Using UPET at the PET-OMat-S level, we obtain the shear modulus and longitudinal speed of sound of 11 crystals that contain tin, listed in the table.

| crystal | shear modulus (GPa) | longitudinal speed of sound (km/s) |
|---|---|---|
| Rb2Sn4Br5Cl5 (Cm) | 4 | 1.749 |
| CdSnSb2 (P3m1) | 12 | 3.094 |
| LaSn2Pb (P4/mmm) | 21 | 3.049 |
| Ge4Sn3Se7 (C2/m) | 29 | 3.787 |
| PdPtSn2 (P-3m1) | 33 | 3.757 |
| Sc2Ag2Sn (P4/mbm) | 35 | 4.295 |
| Mn2ReSn (Heusler) | 40 | 4.772 |
| Si2GeSn (P-4m2) | 40 | 5.293 |
| SiGeSnN4 (Pm) | 51 | 6.598 |
| TaCoSn (half-Heusler) | 79 | 4.916 |
| ZrHf2Sn3N8 (C2/m) | 95 | 6.121 |

The largest value of the shear modulus belongs to ZrHf2Sn3N8 (95 GPa) and the smallest to Rb2Sn4Br5Cl5 (4 GPa). The table shows a tendency for the longitudinal speed of sound to increase with the shear modulus. LaSn2Pb departs from this tendency. Its shear modulus is higher than that of CdSnSb2 (21 GPa against 12 GPa), but its longitudinal speed of sound is lower (3.049 km/s against 3.094 km/s).